**Computed density and volume per atom of crystals of three elements**

The table lists the density and volume per atom of 14 crystals of three elements, calculated with PBE in Quantum ESPRESSO 7.5. The mean atomic mass column reflects the formula of each crystal, not a computed value.

| crystal | mean atomic mass (u) | density (g/cm³) | volume per atom (Å³) |
|---|---|---|---|
| CdIBr (P4/nmm) | 106.40 | 5.3 | 33.1 |
| Zr2In3Au3 (P-4m2) | 139.73 | 11.3 | 20.6 |
| NiPtSe2 (P-3m1) | 102.93 | 9.9 | 17.3 |
| MgSnO2 (P2_1/m) | 43.75 | 4.3 | 17.0 |
| Y3Ni6Si2 (Im-3m) | 61.37 | 6.6 | 15.4 |
| WMoO6 (Fm-3m) | 46.97 | 5.6 | 14.0 |
| SiCO4 (F-43m) | 17.35 | 2.1 | 13.6 |
| Mn2Ni3Pd3 (P-4m2) | 75.65 | 9.4 | 13.3 |
| YSc2N3 (Immm) | 36.81 | 4.8 | 12.6 |
| Al2CoCu (P4/mmm) | 44.11 | 5.9 | 12.5 |
| ZrHfO4 (Pc) | 55.62 | 7.8 | 11.8 |
| Hf3SiO8 (P2/m) | 57.63 | 8.2 | 11.6 |
| MnCo6O8 (R-3m) | 35.77 | 6.0 | 9.9 |
| AlHO2 (Pa-3) | 15.00 | 3.6 | 7.0 |

CdIBr tops the table in volume per atom with 33.1 Å³. AlHO2 sits at the bottom with 7.0 Å³. The mean atomic mass and the volume per atom mostly increase together across the table. Hf3SiO8 and SiCO4 go the other way. Hf3SiO8 has the higher mean atomic mass, 57.63 u against 17.35 u, and still its volume per atom is smaller, 11.6 Å³ against 13.6 Å³.

Volumes from PBE usually come out slightly larger than measured, which makes the densities slightly too low.